Progress table: distance to the site's neighbours and density of states near the Fermi level of point defects in crystals that contain titanium

So far I have finished 10 point defects in crystals that contain titanium. The table shows their distance to the site's neighbours and density of states near the Fermi level, all calculated with LDA in CP2K 2026.2.

```
crystal      crystal structure                                              defect  mean distance to neighbours (Å)  DOS within 0.4 eV of the Fermi level (states/eV per atom)
Ti2N                  I4_1/amd                                               25% C                            2.056                                                      0.496
TiH2                    I4/mmm                                               25% O                            2.130                                                      0.363
Zr3Ti4N7                  Immm                                            12.5% Sn                            2.178                                                      0.395
TiMoS4                   P-6m2                          Sc-doped, cell of 24 atoms                            2.466                                                      0.181
Ti2TeSe3                  P3m1                          As-doped, cell of 24 atoms                            2.484                                                      0.640
TiMo3Te5Se3               P3m1                          Br-doped, cell of 36 atoms                            2.626                                                      0.342
TiVSiGe                   Pmm2                                            12.5% In                            2.780                                                      0.689
TiTe2                CdI2 type  5.56% Bi, −1.6% biaxial strain in the (0001) plane                            2.849                                                      0.515
TiSeS                    P-3m1                                              25% Bi                            2.976                                                      0.354
TiSnSe4                  P-3m1                                              25% Bi                            3.250                                                      0.433
```

I find the largest distance to the site's neighbours for TiSnSe4 with 25% Bi, at 3.250 Å, and the smallest distance to the site's neighbours for Ti2N with 25% C, at 2.056 Å. The values of density of states near the Fermi level do not follow the distance to the site's neighbours in any obvious way. I split the table: the mean distance to the site's neighbours is 2.834 Å for the 4 crystals that contain selenium and 2.410 Å for the remaining ones.